Density and effective electron mass for crystals of space group I-4 that contain oxygen

Here is what I got for 9 crystals of space group I-4 that contain oxygen. The table lists their density and effective electron mass, all calculated with PBEsol in GPAW.

```
crystal     density (g/cm³)  electron mass (mₑ)
Ca2WTeO8              5.606                 1.1
SrCaScVO6             4.532                 1.1
Sr2WTeO8              5.872                 1.0
BaSrZrTiO6            5.792                 0.7
SiGeO4                2.966                 0.6
BaCaHfSnO6            7.040                 0.4
HfSiGeSnO8            7.238                 0.4
HfGe2SnO8             7.610                 0.3
ZrGeSn2O8             6.748                 0.3
```

I see a tendency for a larger effective electron mass to come with a lower density, with a few entries that don't follow it. I'd point to Ca2WTeO8 and SiGeO4 as one exception. The effective electron mass is 1.1 mₑ for Ca2WTeO8 and 0.6 mₑ for SiGeO4, while the density is 5.606 g/cm³ for Ca2WTeO8 and 2.966 g/cm³ for SiGeO4, so the density of Ca2WTeO8 is higher despite its larger effective electron mass.

Likewise, HfSiGeSnO8 has a larger effective electron mass than ZrGeSn2O8 (0.4 mₑ compared with 0.3 mₑ), and still its density is higher, at 7.238 g/cm³ compared with 6.748 g/cm³. HfGe2SnO8 has the highest density in the table at 7.610 g/cm³, and SiGeO4 has the lowest density at 2.966 g/cm³.